### Mean nearest-neighbour distance, density and formation energy in a set of crystals of space group C2/m

The following table gives the mean nearest-neighbour distance, density and formation energy for 9 crystals of space group C2/m. The values are results of MACE-MPA-0 calculations run in MACE. The mean atomic mass is obtained from the formula of each compound and is therefore not an outcome of the calculations.

| crystal | mean nearest-neighbour distance (Å) | density (g/cm³) | formation energy (eV/atom) | mean atomic mass (u) |
|---|---|---|---|---|
| LaNbSn2O6 | 2.1129 | 5.8 | −2.343 | 56.52 |
| In2Ge2O7 | 1.8361 | 5.5 | −1.792 | 44.26 |
| Sc3In2N5 | 2.2546 | 6.0 | −1.047 | 43.45 |
| W3MoSi8 | 2.6089 | 8.9 | −0.400 | 72.68 |
| TiSiO4 | 1.8114 | 3.8 | −2.906 | 23.32 |
| Mg3Zn2S5 | 2.5701 | 3.5 | −1.050 | 36.40 |
| Hf4TiO10 | 2.1429 | 9.6 | −3.504 | 61.45 |
| Pb3Te2Se | 3.1779 | 7.9 | −0.472 | 159.30 |
| Rh2Ru5 | 2.6862 | 12.0 | 0.078 | 101.60 |

The crystals Rh2Ru5 and Hf4TiO10 mark the two ends of the range in formation energy, with 0.078 eV/atom and −3.504 eV/atom, respectively. The data suggest that formation energy and mean nearest-neighbour distance are linked, in the sense that a larger mean nearest-neighbour distance is mostly found together with a higher formation energy. A counterexample is provided by In2Ge2O7 and Hf4TiO10. The former has the higher formation energy, −1.792 eV/atom as opposed to −3.504 eV/atom, but the smaller mean nearest-neighbour distance, 1.8361 Å as opposed to 2.1429 Å. Taken as a group, the 4 crystals that contain oxygen have a mean formation energy of −2.636 eV/atom, against −0.578 eV/atom for the rest of the table.